# A table of band gap, lattice parameter b and volume per atom for crystals of space group Pm that contain selenium

Below are the band gap, lattice parameter b and volume per atom of 13 crystals of space group Pm that contain selenium. Each value comes from an LDA calculation carried out in GPAW.

```
crystal,band gap (eV),b (Å),volume per atom (Å³)
Zn2InAgSe4,0.00,4.03,23.83
Ta3VSe10,0.00,4.96,26.02
HfPtSe2S2,0.31,3.61,20.28
Zn8Cd2Te5Se4S,0.43,4.12,24.77
Zn8Cd2Te3Se4S3,0.58,4.02,22.99
Na2Sb2TeSe3,0.61,4.12,25.67
Na2Sb2Te3Se,0.66,4.25,28.29
Zn4TeSe2S,0.71,3.95,21.90
Mg3Cd4HgSe8,0.74,4.23,26.46
Zn8Cd2TeSe4S5,0.89,3.93,21.45
Mg3Zn2Cd3Se8,1.16,4.12,24.88
Mg4Te2SeS,1.80,4.27,27.47
Na2H2SeO,2.14,4.02,14.52
```

The volume per atom ranges from 14.52 Å³ for Na2H2SeO up to 28.29 Å³ for Na2Sb2Te3Se. The lattice parameter b and the volume per atom largely go together: a larger lattice parameter b usually comes with a larger volume per atom. Not every pair fits, however. Compared with Na2Sb2Te3Se, Ta3VSe10 has the larger lattice parameter b, 4.96 Å against 4.25 Å, and still its volume per atom of 26.02 Å³ is smaller than the 28.29 Å³ of Na2Sb2Te3Se. Na2H2SeO and Zn8Cd2TeSe4S5 also go against the tendency. With 4.02 Å for Na2H2SeO and 3.93 Å for Zn8Cd2TeSe4S5, Na2H2SeO has the larger lattice parameter b, and yet its volume per atom of 14.52 Å³ is smaller than that of Zn8Cd2TeSe4S5 at 21.45 Å³. With LDA, band gaps generally come out smaller than measured, so these values should be read with that in mind. Volumes from LDA tend to be slightly smaller than measured ones, which makes the densities come out slightly too high. Whether each of these crystals can be made is not something these calculations can decide, and some of them have so far existed only on paper.